Maximum gap near the Fermi level and maximum atomic spin moment of point defects in crystals that contain oxygen

To get a feel for how such data can be read, we start from a table of 14 point defects in crystals that contain oxygen. Their maximum gap near the Fermi level and maximum atomic spin moment were calculated with OFR2 in VASP. The structures used here were not relaxed with the same method but had been relaxed beforehand with r2SCAN.

```
crystal    crystal structure                       defect  max. gap near the Fermi level (eV)  max. spin moment of an atom (μB)
LaNbO4                I4_1/a   Hf-doped, cell of 48 atoms                                 4.1                              0.10
ScVO4               I4_1/amd   Hf-doped, cell of 48 atoms                                 2.7                              0.10
TaInO4                  P2/c                       25% Zn                                 3.7                              0.10
ScTaO4                  P2/c                     12.5% Hf                                 4.1                              0.12
YVO4                I4_1/amd   Ge-doped, cell of 36 atoms                                 2.9                              0.16
KBi2SbO6                  R3  K vacancy, cell of 39 atoms                                 2.2                              0.17
Zr3TiO8                P-43m   Bi-doped, cell of 48 atoms                                 1.5                              0.20
BaZrO3      cubic perovskite   As-doped, cell of 40 atoms                                 1.3                              0.32
YAlO3                   Pnma   Sn-doped, cell of 40 atoms                                 3.9                              0.38
ZnSnO3                   R3c   Ag-doped, cell of 40 atoms                                 0.4                              0.39
PbTiO3                  P4mm    C-doped, cell of 30 atoms                                 0.5                              0.69
Ba2ZrO4               I4/mmm    V-doped, cell of 35 atoms                                 1.4                              0.91
LiLa2FeO6                R-3   Ba-doped, cell of 40 atoms                                 0.7                              2.29
SrTiO3                I4/mcm   Mn-doped, cell of 40 atoms                                 1.6                              2.61
```

In most cases, the crystal with the larger maximum atomic spin moment of a pair is also the one whose maximum gap near the Fermi level is smaller, so one property tends to fall as the other rises. An exception can be found in Mn-doped SrTiO3 and Ag-doped ZnSnO3. With 2.61 μB, Mn-doped SrTiO3 has a larger maximum atomic spin moment than Ag-doped ZnSnO3 with 0.39 μB, yet its maximum gap near the Fermi level (1.6 eV) is larger than the maximum gap near the Fermi level of Ag-doped ZnSnO3 (0.4 eV).